# Computed electron affinity, ionisation energy and minimum direct gap for films that contain nitrogen

We calculated the electron affinity, ionisation energy and minimum direct gap of 9 films that contain nitrogen. The method was rev-vdW-DF2, and the runs were done in CP2K. The geometries were fixed in advance. They had been relaxed with r2SCAN.

```
crystal,crystal structure,film,electron affinity (eV),ionisation energy (eV),minimum direct gap (eV)
MgSiN2(010),Pna2_1,12.9 Å,2.8,5.727,3.19
AlBN2(11-20),R3m,8.5 Å,2.8,5.257,2.60
GaAlN2(010),Cm,6.3 Å,3.7,6.017,2.28
Ga2In2AsN3(11-20),R3m,3.5 Å,4.0,5.593,1.64
Sc3AlN4(11-20),R-3m,6.2 Å,2.8,3.938,1.44
Sc3In2N5(010),Immm,4.5 Å,2.8,4.210,1.41
AlGa3PN3(010),Cm,8.3 Å,4.1,5.254,1.19
ScAl5N6(010),C2/m,8.8 Å,4.0,4.830,0.82
Sn3N4(0001),P6_3/m,6.9 Å,5.7,6.005,0.30
```

Now compare the minimum direct gap with the electron affinity. Crystals whose minimum direct gap is larger mostly have a smaller electron affinity. This is a tendency, not a strict rule. Compare GaAlN2(010) with Sc3In2N5(010). The minimum direct gap is 2.28 eV for GaAlN2(010) and 1.41 eV for Sc3In2N5(010). The electron affinity is 3.7 eV for GaAlN2(010) and 2.8 eV for Sc3In2N5(010). So here the trend breaks, since the electron affinity of GaAlN2(010) is larger. In the table, MgSiN2(010) has the largest minimum direct gap. That value is 3.19 eV. At the other end sits Sn3N4(0001), with 0.30 eV.